**Band gap and net spin moment per atom of crystals of space group Cmmm**

For 12 crystals of space group Cmmm we calculated the band gap and net spin moment per atom with HSE06, using VASP 6.6.1, and the results are collected in the table below. The crystal structures had been relaxed beforehand with r2SCAN. These calculations do not establish that all the crystals can be made, and some of them exist only on paper.

| crystal | band gap (eV) | net moment per atom (μB) |
|---|---|---|
| Ti3VO8 | 2.3 | 0.083 |
| Nb3VO8 | 0.0 | 0.333 |
| VSnO4 | 2.7 | 0.167 |
| Ta2CuO6 | 2.9 | 0.111 |
| TiTaO4 | 0.0 | 0.166 |
| Ta2NiO6 | 3.0 | 0.222 |
| Ba4TiRuO8 | 1.7 | 0.143 |
| VW3O8 | 0.0 | 0.077 |
| TaFeO4 | 2.6 | 0.833 |
| ZrHf2VO8 | 2.7 | 0.083 |
| Sr4WMoO8 | 0.0 | 0.143 |
| Ti2VWO8 | 0.0 | 0.250 |

Across the table, the net spin moment per atom ranges from 0.077 μB for VW3O8 to 0.833 μB for TaFeO4. No consistent trend links the net spin moment per atom to the band gap in these data. Although the net spin moment per atom is almost identical for VSnO4 (0.167 μB) and TiTaO4 (0.166 μB), the band gap is 2.7 eV for the former and 0.0 eV for the latter.